The table below lists the change in volume per atom and maximum gap near the Fermi level of 12 point defects in crystals that contain rubidium. All values were calculated with r2SCAN in GPAW.

<table>
<tr><th>crystal</th><th>crystal structure</th><th>defect</th><th>change in volume (%)</th><th>max. gap near the Fermi level (eV)</th></tr>
<tr><td>RbAu</td><td>CsCl type</td><td>12.5% Ba</td><td>−0.95</td><td>0.313</td></tr>
<tr><td>Rb2Sn2O3</td><td>R-3m</td><td>25% Bi</td><td>−1.19</td><td>0.746</td></tr>
<tr><td>Rb3KZnP2</td><td>R3m</td><td>12.5% Se</td><td>2.79</td><td>0.893</td></tr>
<tr><td>RbNaH2</td><td>P4/mmm</td><td>Cs-doped, cell of 32 atoms</td><td>2.38</td><td>2.320</td></tr>
<tr><td>Rb2SnBr6</td><td>Fm-3m</td><td>Pb-doped, cell of 36 atoms</td><td>0.81</td><td>2.365</td></tr>
<tr><td>CsRbH2</td><td>P4/mmm</td><td>Ba-doped, cell of 32 atoms</td><td>0.88</td><td>2.805</td></tr>
<tr><td>RbLi2H3</td><td>P-3m1</td><td>12.5% Mg</td><td>−0.06</td><td>2.997</td></tr>
<tr><td>RbCdF3</td><td>cubic perovskite</td><td>Ba-doped, cell of 40 atoms</td><td>1.49</td><td>3.819</td></tr>
<tr><td>RbBr</td><td>rock salt</td><td>I-doped, cell of 32 atoms</td><td>1.42</td><td>4.713</td></tr>
<tr><td>RbCl</td><td>R-3m</td><td>25% Ba, +1% biaxial strain in the (111) plane</td><td>−0.31</td><td>5.426</td></tr>
<tr><td>Rb2SnF6</td><td>P-3m1</td><td>K-doped, cell of 27 atoms</td><td>−1.48</td><td>6.558</td></tr>
<tr><td>Rb2SiF6</td><td>Fm-3m</td><td>Cl-doped, cell of 36 atoms</td><td>3.23</td><td>6.831</td></tr>
</table>

No clear trend links the maximum gap near the Fermi level to the change in volume per atom here. The maximum gap near the Fermi level is largest for Cl-doped Rb2SiF6 (6.831 eV). It is smallest for RbAu with 12.5% Ba (0.313 eV). Of the crystals in the table, 3 contain fluorine. Their maximum gap near the Fermi level averages 5.736 eV, against 2.509 eV for the others.